We begin with a table of 9 point defects in crystals that contain phosphorus, giving the maximum gap near the Fermi level and change in volume per atom of each as calculated with r2SCAN in the program VASP.

| crystal | crystal structure | defect | max. gap near the Fermi level (eV) | change in volume (%) |
|---|---|---|---|---|
| In6SbAs2P3 | P31m | Sn-doped, cell of 36 atoms | 0.2 | 0.90 |
| Ga2InAs2P | Imm2 | 25% S | 0.7 | 1.26 |
| Al4SbAsP2 | R3m | Ge-doped, cell of 32 atoms | 0.7 | 0.51 |
| CdP2 | I4_122 | S-doped, cell of 24 atoms | 0.8 | 1.37 |
| AlInAsP | R3m | 12.5% Sn | 0.9 | 0.55 |
| Al3GaAs2P2 | Pm | 25% Si | 1.0 | 0.23 |
| Al2Ga2As3P | P-4m2 | Se-doped, cell of 32 atoms | 1.4 | 0.99 |
| AlGa2P3 | Imm2 | 16.7% S | 1.9 | 0.34 |
| LaP3O9 | C222_1 | N-doped, cell of 26 atoms | 3.6 | 1.34 |

In this table there is no clear relation between the maximum gap near the Fermi level and the change in volume per atom. Taking the 6 crystals that contain arsenic on their own, we find a mean maximum gap near the Fermi level of 0.8 eV. For the remainder the mean is 2.1 eV. At one end of the range of maximum gaps near the Fermi level stands N-doped LaP3O9, with 3.6 eV. At the other end is Sn-doped In6SbAs2P3, with 0.2 eV.